## Crystals that contain manganese and their computed formation energy and maximum atomic spin moment

For 21 crystals that contain manganese I ran PBEsol calculations in GPAW. The table shows the resulting formation energy and maximum atomic spin moment.

```
crystal             formation energy (eV/atom)  max. spin moment of an atom (μB)
Mn2FeCoGe2 (P-6m2)                      -0.170                              2.24
Mn3Zn5Ag2 (P4/mmm)                       0.040                              2.76
MnFe2Ni5Pd4 (P4mm)                      -0.062                              3.39
La4Mn3RuSi4 (Pmm2)                      -0.571                              1.93
MnNiO3 (R3)                             -1.314                              2.73
MnAl2Pt4Ir (R-3m)                       -0.457                              3.47
Sr2TiMnO6 (P4/mmm)                      -2.783                              2.57
MnCo3Sn3Pb (R3)                          0.183                              2.48
K2MnAgF6 (Fm-3m)                        -2.272                              3.69
Mn3Sn (P6_3/mmc)                         0.113                              1.60
MnFeNi6 (P4/mmm)                        -0.087                              3.10
TaMnGa2 (Cmmm)                          -0.109                              2.55
KMnAuS2 (I-4m2)                         -0.518                              4.05
TiMn2Sn (Ama2)                          -0.055                              1.69
Mn2SeS (P3m1)                           -0.217                              4.22
MnPt3 (Cu3Au type)                      -0.284                              3.59
MnCo2NiB2 (Cm)                          -0.304                              1.75
Mn3HgTe3S (P3m1)                         0.006                              4.25
MnNiRhSn (F-43m)                        -0.231                              3.49
VMnAs2Br2 (Pm)                          -0.308                              2.84
SrMnCuAs2 (I-4m2)                       -0.532                              3.25
```

For these entries the formation energy and the maximum atomic spin moment look unrelated, at least without a clear trend one way or the other. The formation energy of MnCo2NiB2 (-0.304 eV/atom) is very close to that of VMnAs2Br2 (-0.308 eV/atom). Their maximum atomic spin moment is not: I get 1.75 μB and 2.84 μB. The 3 crystals that contain sulfur have a mean maximum atomic spin moment of 4.17 μB, the others one of 2.73 μB. Whether all of these crystals can be made is not something these calculations show. Some of them exist only on paper.